The volume per atom, density and formation energy of crystals of four elements

In the table below are the volume per atom, density and formation energy of 8 crystals of four elements. These values were not taken from elsewhere but calculated by us with optB88-vdW in SIESTA.

```
crystal     structure  volume per atom (Å³)  density (g/cm³)  formation energy (eV/atom)
ZrHf2TiO8         P-1                12.252              7.0                      -3.719
MgCuPdSn        F-43m                16.921              7.7                      -0.360
ZrGePb2N4          Cm                17.177              7.7                      -0.490
TiNiGePb       Pmn2_1                18.851              8.5                      -0.178
LiTa2AgS6        Cmmm                20.089              5.5                      -0.990
CaZnBiF        P4/nmm                20.958              6.6                      -1.807
Zn2CdSe2S       I-4m2                23.716              5.1                      -0.761
Bi4Te3Se2S         Pm                32.047              7.3                      -0.335
```

Of all the entries, TiNiGePb shows the highest density, namely 8.5 g/cm³, and Zn2CdSe2S the lowest, namely 5.1 g/cm³. On the whole, crystals with a higher density also tend to have a higher formation energy, although the trend is not without exceptions. The comparison between ZrHf2TiO8 and Zn2CdSe2S runs the other way. Although the density of ZrHf2TiO8 is higher, at 7.0 g/cm³ against 5.1 g/cm³, its formation energy is lower, at -3.719 eV/atom against -0.761 eV/atom. If we group together the 3 crystals that contain sulfur, their mean density comes to 6.0 g/cm³, while the other crystals average 7.5 g/cm³.